## Phosphorus-doped crystals: density of states near the Fermi level and change in volume per atom

The density of states near the Fermi level and change in volume per atom tabulated here were calculated for 12 phosphorus-doped crystals. The calculations used PBEsol and were run in VASP.

| crystal | crystal structure | defect | DOS within 0.4 eV of the Fermi level (states/eV per atom) | change in volume (%) |
|---|---|---|---|---|
| Ga2SbAs | R3m | P-doped, cell of 32 atoms | 0.05 | −2.29 |
| Au5Sb | R32 | P-doped, cell of 24 atoms | 0.31 | −1.33 |
| AlGaAsN | P3m1 | P-doped, cell of 36 atoms | 0.14 | −0.74 |
| Cu3AsS4 | P-43m | P-doped, cell of 32 atoms | 0.41 | −0.20 |
| Si4GeC3 | Amm2 | P-doped, cell of 32 atoms | 0.13 | −1.23 |
| TaC | I4/mmm | P-doped, −1.6% biaxial strain in the (001) plane, cell of 32 atoms | 0.29 | 1.28 |
| Hf2SiAs3 | P-4m2 | P-doped, cell of 24 atoms | 0.29 | −1.00 |
| PtTe2 | CdI2 type | P-doped, cell of 27 atoms | 0.35 | −1.72 |
| TaNbN2 | P-6m2 | P-doped, cell of 36 atoms | 0.22 | 2.86 |
| Ta4SeS | P4mm | P-doped, cell of 24 atoms | 0.48 | −0.99 |
| MoCS | Cmc2_1 | P-doped, cell of 36 atoms | 0.25 | −0.01 |
| ReMoTe2S2 | Imm2 | P-doped, cell of 24 atoms | 0.46 | −0.16 |

Within this set, knowing the change in volume per atom of a crystal says little about its density of states near the Fermi level. Comparing P-doped Hf2SiAs3 with P-doped Ta4SeS shows that similar changes in volume per atom (−1.00 %, −0.99 %) can coexist with quite different densities of states near the Fermi level (0.29 states/eV per atom, 0.48 states/eV per atom).

The highest density of states near the Fermi level in the table belongs to P-doped Ta4SeS (0.48 states/eV per atom). The lowest density of states near the Fermi level belongs to P-doped Ga2SbAs (0.05 states/eV per atom). A mean density of states near the Fermi level of 0.40 states/eV per atom is found for the 4 crystals that contain sulfur, and one of 0.22 states/eV per atom for those that do not.